### Films with (10-10) faces: electron affinity, band gap and ionisation energy

For 12 films with (10-10) faces, electron affinity, band gap and ionisation energy were computed at the r2SCAN level using the unnamed plane-wave code and are summarized in the table.

```json
[
  {"crystal": "BaNaP(10-10)", "crystal structure": "P-62m", "film": "13.6 Å", "electron affinity (eV)": 1.5, "band gap (eV)": 0.883, "ionisation energy (eV)": 2.380},
  {"crystal": "SiC(10-10)", "crystal structure": "P6_3mc", "film": "5.3 Å, H-capped", "electron affinity (eV)": 1.7, "band gap (eV)": 3.575, "ionisation energy (eV)": 5.296},
  {"crystal": "AlN(10-10)", "crystal structure": "wurtzite", "film": "13.6 Å", "electron affinity (eV)": 2.6, "band gap (eV)": 3.230, "ionisation energy (eV)": 5.795},
  {"crystal": "Mg3N2(10-10)", "crystal structure": "P6_3/mmc", "film": "9.0 Å", "electron affinity (eV)": 2.8, "band gap (eV)": 0.629, "ionisation energy (eV)": 3.391},
  {"crystal": "KBiS2(10-10)", "crystal structure": "R-3m", "film": "4.8 Å", "electron affinity (eV)": 3.4, "band gap (eV)": 0.784, "ionisation energy (eV)": 4.213},
  {"crystal": "GaAs(10-10)", "crystal structure": "wurtzite", "film": "10.5 Å", "electron affinity (eV)": 3.8, "band gap (eV)": 1.360, "ionisation energy (eV)": 5.130},
  {"crystal": "GaP(10-10)", "crystal structure": "wurtzite", "film": "6.6 Å", "electron affinity (eV)": 3.8, "band gap (eV)": 1.763, "ionisation energy (eV)": 5.538},
  {"crystal": "Ge3Sn(10-10)", "crystal structure": "P-3m1", "film": "10.8 Å, H-capped", "electron affinity (eV)": 3.9, "band gap (eV)": 0.516, "ionisation energy (eV)": 4.391},
  {"crystal": "GeSn(10-10)", "crystal structure": "P-3m1", "film": "3.7 Å, H-capped", "electron affinity (eV)": 4.0, "band gap (eV)": 0.587, "ionisation energy (eV)": 4.621},
  {"crystal": "MgCd5SeS5(10-10)", "crystal structure": "P31m", "film": "18.6 Å", "electron affinity (eV)": 4.2, "band gap (eV)": 2.104, "ionisation energy (eV)": 6.327},
  {"crystal": "MgTe(10-10)", "crystal structure": "NiAs type", "film": "18.1 Å", "electron affinity (eV)": 4.3, "band gap (eV)": 1.644, "ionisation energy (eV)": 5.943},
  {"crystal": "CdS(10-10)", "crystal structure": "wurtzite", "film": "10.7 Å", "electron affinity (eV)": 4.3, "band gap (eV)": 1.872, "ionisation energy (eV)": 6.188}
]
```

The band gap ranges from 0.516 eV for Ge3Sn(10-10) to 3.575 eV for SiC(10-10). A higher ionisation energy is mostly accompanied by a larger band gap. For Ge3Sn(10-10) and BaNaP(10-10) the trend does not hold: Ge3Sn(10-10) has the higher ionisation energy (4.391 eV, 2.380 eV for BaNaP(10-10)), and its band gap of 0.516 eV is smaller than the 0.883 eV of BaNaP(10-10).